**Table of product of resistivity and mean free path and mean nearest-neighbour distance for crystals that contain yttrium**

The product of resistivity and mean free path and mean nearest-neighbour distance of 7 crystals that contain yttrium are listed below. They were computed with VASP 6.6.1, using PBEsol.

```
crystal    structure  resistivity × mean free path (×10⁻¹⁶ Ω m²)  mean nearest-neighbour distance (Å)
Y3As2P          Immm                                        54.2                                 2.83
YNiC2           Amm2                                        20.6                                 1.82
YAl2Ge2        P-3m1                                        17.7                                 2.61
YAl2     cubic Laves                                        17.3                                 2.92
YTiGa         P4/nmm                                        16.6                                 2.82
YHf             C2/m                                        14.3                                 3.14
YTl3      Cu3Au type                                        11.6                                 3.31
```

The table shows an inverse link. A larger mean nearest-neighbour distance mostly comes with a smaller product of resistivity and mean free path. Y3As2P and YAl2Ge2 go against this tendency. The mean nearest-neighbour distance of Y3As2P is larger, 2.83 Å against 2.61 Å. Yet its product of resistivity and mean free path is larger, 54.2 ×10⁻¹⁶ Ω m² against 17.7 ×10⁻¹⁶ Ω m².